Crystals that contain bromine compared by shear modulus, mean nearest-neighbour distance and longitudinal speed of sound

Listed here are 9 crystals that contain bromine with their shear modulus, mean nearest-neighbour distance and longitudinal speed of sound, all calculated at the PET-OMAD-S+D3(BJ) level using UPET. These calculations say nothing about whether every crystal here can be made, and some are known only on paper.

```
crystal	structure	shear modulus (GPa)	mean nearest-neighbour distance (Å)	longitudinal speed of sound (km/s)
Cu2BrCl	P-4m2	9	2.2946	3.878
Cu4Br3Cl	P-43m	10	2.3101	3.734
SrCaAsBr	P4/mmm	26	2.9933	4.113
SrCaPBr	P4/mmm	30	2.9429	4.903
LiBr	zinc blende	6	2.4684	3.157
LiBr	wurtzite	5	2.4675	3.090
Cs4Pb4BrCl11	Pm	9	2.9221	2.589
LiBr	rock salt	22	2.6532	3.957
Sr2Ca2AsPBr2	I4/mmm	28	2.9504	4.588
```

Crystals with a higher shear modulus tend to have a higher longitudinal speed of sound as well. One exception is Cs4Pb4BrCl11, whose shear modulus of 9 GPa is higher than the 6 GPa of LiBr (zinc blende), whilst its longitudinal speed of sound, 2.589 km/s, is lower than 3.157 km/s. The mean longitudinal speed of sound is 4.535 km/s for the 3 crystals that contain calcium and 3.401 km/s for the others.